Work function, mean nearest-neighbour distance, density of states near the Fermi level and surface energy across a set of films with (10-10) faces that contain nickel

Here are the work function, mean nearest-neighbour distance, density of states near the Fermi level and surface energy I got for 10 films with (10-10) faces that contain nickel. All values were calculated in the unnamed code with PBEsol.

```
crystal            crystal structure    film  work function (eV)  mean nearest-neighbour distance (Å)  DOS within 0.2 eV of the Fermi level (states/eV per atom)  surface energy (J/m²)
Ni3C(10-10)                     R-3c   3.9 Å                 5.0                                1.800                                                       1.11                    2.6
CoNiSi4(10-10)                  R-3m   6.5 Å                 4.9                                2.270                                                       0.52                    2.0
NiCu(10-10)                     R-3m   6.4 Å                 4.9                                2.405                                                       1.27                    2.4
FeNi(10-10)                     R-3m   5.0 Å                 4.7                                2.414                                                       1.08                    2.7
Al4NiIr2Ru(10-10)               R-3m   6.0 Å                 4.7                                2.464                                                       0.47                    2.5
InNi3(10-10)                P6_3/mmc   4.6 Å                 4.5                                2.392                                                       1.30                    1.5
Al3CoNi2(10-10)                P-3m1  14.0 Å                 4.5                                2.412                                                       0.62                    2.2
TiGaNi(10-10)                  P-62m  11.6 Å                 4.3                                2.449                                                       0.87                    2.4
Nb2Al3Ni(10-10)             P6_3/mmc  13.3 Å                 4.1                                2.553                                                       0.57                    2.3
HfGaNi(10-10)                  P-62m  17.6 Å                 4.1                                2.527                                                       0.50                    2.4
```

Crystals with a larger mean nearest-neighbour distance mostly had a smaller work function. This did not hold for FeNi(10-10) compared with InNi3(10-10). With a larger mean nearest-neighbour distance of 2.414 Å against 2.392 Å, FeNi(10-10) still had a larger work function, 4.7 eV against 4.5 eV.